Table of density, band gap, volume per atom and Debye temperature for crystals of three elements

AM05 calculations in Quantum ESPRESSO gave the density, band gap, volume per atom and Debye temperature listed here for 14 crystals of three elements.

```
crystal,density (g/cm³),band gap (eV),volume per atom (Å³),elastic Debye temperature (K)
VFeP (half-Heusler),6.2,0.259,12.2,635.70
TiCO4 (F-43m),2.1,3.525,16.4,543.67
MgCdTe2 (P-4m2),4.7,1.462,34.3,172.29
CsGeBr3 (cubic perovskite),4.4,0.481,33.6,180.42
LuYO3 (P3m1),8.2,4.385,12.7,342.68
Li2AlPd (F-43m),4.4,0.000,13.8,380.75
MgCdSe2 (P-4m2),4.5,1.456,27.5,208.76
ZrCoAs (half-Heusler),7.8,1.246,15.9,449.30
CsGeCl3 (cubic perovskite),3.6,0.771,29.1,224.99
BaGeO3 (Amm2),6.0,1.113,14.2,322.26
Li2AlPt (F-43m),7.3,0.000,13.5,331.36
CaLiP (P-62m),2.3,1.287,19.0,532.74
VFeBi (half-Heusler),10.5,0.327,16.7,223.25
CsGeI3 (cubic perovskite),4.7,0.400,41.0,150.35
```

A larger volume per atom tends to go with a lower Debye temperature. TiCO4 and LuYO3 are an exception. With 16.4 Å³ against 12.7 Å³, TiCO4 has the larger volume per atom, yet its Debye temperature of 543.67 K is higher than the 342.68 K of LuYO3. The Debye temperature averages 185.25 K among the 3 crystals that contain caesium and 376.61 K among the rest. TiCO4 and VFeBi have nearly the same volume per atom (16.4 Å³ and 16.7 Å³) but clearly different Debye temperature: 543.67 K against 223.25 K.